## Computed density of states near the Fermi level and mean nearest-neighbour distance of crystals of space group Imma

Listed below are 7 crystals of space group Imma together with their density of states near the Fermi level and mean nearest-neighbour distance. These quantities were computed with LDA, and the calculations were run in CP2K.

| crystal | DOS within 0.2 eV of the Fermi level (states/eV per atom) | mean nearest-neighbour distance (Å) |
|---|---|---|
| AlNiCu | 0.48 | 2.4381 |
| MgZnNi | 0.42 | 2.5339 |
| Pb2C | 0.41 | 2.2049 |
| Sn2C | 0.39 | 2.0555 |
| Ge2C | 0.35 | 1.8844 |
| Si2C | 0.30 | 1.8019 |
| In2PTe | 0.20 | 2.7509 |

The values of the mean nearest-neighbour distance span the interval between 1.8019 Å, found for Si2C, and 2.7509 Å, found for In2PTe. Within this table, the density of states near the Fermi level and the mean nearest-neighbour distance show no clear relation to each other. In the series Si2C 1.8019 Å, Ge2C 1.8844 Å, Sn2C 2.0555 Å, Pb2C 2.2049 Å, a single element is replaced by the next one down its group of the periodic table, and the mean nearest-neighbour distance rises at each step.